**Surface energy, mean nearest-neighbour distance and density of states near the Fermi level for films that contain hafnium**

The following surface energy, mean nearest-neighbour distance and density of states near the Fermi level of 10 films that contain hafnium come from calculations I ran in the unnamed code with PBEsol.

\begin{tabular}{lrrrrr}
\hline
crystal & crystal structure & film & surface energy (J/m²) & mean nearest-neighbour distance (Å) & DOS within 0.2 eV of the Fermi level (states/eV per atom) \\
\hline
Hf2SiC(100) & Pmn2\_1 & 4.8 Å & 2.60 & 2.2388 & 0.771 \\
HfTi3N4(010) & C2/m & 7.6 Å & 3.03 & 2.0221 & 0.547 \\
Hf3CN2(001) & Immm & 4.8 Å & 3.00 & 2.2125 & 0.466 \\
Hf3N2(11-20) & R-3m & 11.2 Å & 2.67 & 2.1689 & 0.461 \\
HfVN2(11-20) & P-6m2 & 3.6 Å & 1.69 & 1.9753 & 0.583 \\
HfPtGe2(100) & Pmn2\_1 & 7.6 Å & 1.58 & 2.5949 & 0.558 \\
Y4HfN5(110) & I4/m & 10.7 Å & 1.84 & 2.2558 & 0.188 \\
ZrHfTiN3(010) & Imm2 & 4.4 Å & 1.61 & 2.1401 & 0.490 \\
Hf3Ge2(100) & P4/mbm & 3.5 Å & 2.40 & 2.7338 & 1.385 \\
HfCo2Si2(100) & I4/mmm & 5.5 Å & 2.87 & 2.3084 & 1.021 \\
\hline
\end{tabular}

- I find the largest value of surface energy for HfTi3N4(010), 3.03 J/m², and the smallest for HfPtGe2(100), 1.58 J/m².
- Sorting by mean nearest-neighbour distance does not bring the surface energy into any clear order.
- Although the mean nearest-neighbour distance of Hf2SiC(100) (2.2388 Å) is close to that of Y4HfN5(110) (2.2558 Å), their values of surface energy, 2.60 J/m² and 1.84 J/m², are well separated.